# Calculated maximum atomic spin moment and density of states near the Fermi level of films that contain platinum

Listed here are 10 films that contain platinum together with their maximum atomic spin moment and density of states near the Fermi level, each value having been calculated at the PBEsol level in Quantum ESPRESSO. Before the calculations, the structures were relaxed with PBE.

```
crystal         crystal structure                     film  max. spin moment of an atom (μB)  DOS within 0.2 eV of the Fermi level (states/eV per atom)
Ni2AuPt(110)                    –   8 Å, Au at the surface                             0.734                                                       1.47
Ni2Cu3Pt(111)                   –  13 Å, Pt at the surface                             0.737                                                       0.99
NiPt(110)                       –   8 Å, Pt at the surface                             0.847                                                       1.66
NiPdPt2(110)                 Pmmm                    8.9 Å                             0.941                                                       1.74
Al3Co5Pt2(110)                  –  10 Å, Pt at the surface                             1.551                                                       1.06
CoPt(110)                  P4/mmm                   11.4 Å                             2.111                                                       1.31
FeNi2Pt(101)                    –   8 Å, Pt at the surface                             2.876                                                       0.94
Fe3Pt(111)                      –   9 Å, Fe at the surface                             2.895                                                       1.21
Fe5Ni9Pt6(111)                  –  10 Å, Pt at the surface                             3.009                                                       0.76
MnPtSb(110)                     –  11 Å, Mn at the surface                             3.910                                                       0.43
```

The extremes of the density of states near the Fermi level in this set are NiPdPt2(110), at 1.74 states/eV per atom, and MnPtSb(110), at 0.43 states/eV per atom, the former being the highest and the latter the lowest. As a rule, those crystals whose maximum atomic spin moment is larger have a density of states near the Fermi level that is lower. Not every pair follows the trend. CoPt(110), whose maximum atomic spin moment is larger than that of Ni2Cu3Pt(111) (2.111 μB versus 0.737 μB), has a density of states near the Fermi level of 1.31 states/eV per atom, which is higher than the 0.99 states/eV per atom found for Ni2Cu3Pt(111).